### Computed band gap and maximum atomic spin moment of selected crystals that contain oxygen

The table below gives the band gap and maximum atomic spin moment of 8 crystals that contain oxygen, calculated with r2SCAN in VASP 6.6.1. Structural relaxation was done beforehand, with r2SCAN+rVV10.

```
crystal   structure  band gap (eV)  max. spin moment of an atom (μB)
ZnCdCuO3       P4mm          0.000                               0.3
Cr2TeI2O       Pmm2          0.000                               3.5
CoH2O2        P-3m1          0.000                               2.7
Cr2SI2O        Pmm2          0.589                               3.1
Re2Cl5O4         P1          1.148                               0.8
CrClO          Pmmn          1.457                               2.9
BiFeO3         P4mm          1.643                               3.9
NiH2O2        P-3m1          2.550                               1.7
```

There is no clear connection between the band gap and the maximum atomic spin moment of these crystals.